## Results for crystals that contain iron: elastic constant C12, formation energy, maximum zone-centre phonon frequency without LO shift and mean nearest-neighbour distance

The table lists elastic constant C12, formation energy, maximum zone-centre phonon frequency without LO shift and mean nearest-neighbour distance for 10 crystals that contain iron, calculated with PET-OMat-S in UPET.

```
crystal,structure,C12 (GPa),formation energy (eV/atom),"max. phonon at Γ, no LO shift (cm⁻¹)",mean nearest-neighbour distance (Å)
FeNi2,I4/mmm,39.75,-0.052,280.82,2.4954
La2FeCoSi2,P-4m2,49.24,-0.633,374.44,2.5673
HfFe3,R-3m,56.27,-0.018,246.75,2.5257
Fe9CoPt2,P4/mmm,69.82,-0.060,277.12,2.5183
Fe3Sn,Fm-3m,93.90,0.075,240.59,2.6020
Fe2CoPd,R3m,132.81,0.085,270.12,2.5169
Fe3Pd,Fm-3m,154.39,0.087,221.16,2.5617
Fe5Co3Pt2,R-3m,163.20,-0.038,249.28,2.4545
Fe2Pd3,I4/mmm,183.08,-0.030,202.34,2.6057
FeCo6Ni7,P4/mmm,249.64,0.111,242.22,2.4404
```

Broadly, a crystal with a higher elastic constant C12 has a lower maximum zone-centre phonon frequency without LO shift. This does not hold for Fe5Co3Pt2 and Fe3Sn. Although Fe5Co3Pt2 has the higher elastic constant C12 (163.20 GPa against 93.90 GPa), its maximum zone-centre phonon frequency without LO shift of 249.28 cm⁻¹ is higher than the 240.59 cm⁻¹ of Fe3Sn.